Calculated electron affinity and minimum direct gap of films with (010) faces

The table lists electron affinity and minimum direct gap for 11 films with (010) faces. All values were calculated with r2SCAN in VASP 6.6.1.

| crystal | crystal structure | film | electron affinity (eV) | minimum direct gap (eV) |
|---|---|---|---|---|
| RuPSe(010) | P2_1/c | 5.9 Å | 4.718 | 0.4 |
| Cu2GeSe3(010) | Cc | 17.9 Å | 4.661 | 0.3 |
| CdBiS2Br(010) | C2/m | 6.0 Å | 4.552 | 1.3 |
| In3Sb2As(010) | Imm2 | 6.8 Å | 4.401 | 0.9 |
| Si6GeC(010) | Cm | 3.7 Å | 4.394 | 1.0 |
| InAlN2(010) | Pna2_1 | 10.0 Å | 4.020 | 1.6 |
| TaTlS3(010) | Pnma | 6.9 Å | 3.973 | 2.3 |
| SrCaZn4P4(010) | C2/m | 6.0 Å | 3.106 | 1.2 |
| Na3In2CoO6(010) | C2/m | 14.1 Å | 2.897 | 1.3 |
| PbSO3(010) | P2_1/m | 10.6 Å | 2.843 | 3.5 |
| NaHS(010) | P2_1/m | 9.0 Å | 1.818 | 3.9 |

In most cases, the crystal with the larger electron affinity has the smaller minimum direct gap. An exception: CdBiS2Br(010) has a larger electron affinity than Si6GeC(010) (4.552 eV against 4.394 eV), yet its minimum direct gap of 1.3 eV is larger than the 1.0 eV of Si6GeC(010). The largest minimum direct gap is found for NaHS(010), with 3.9 eV. The smallest is found for Cu2GeSe3(010), with 0.3 eV.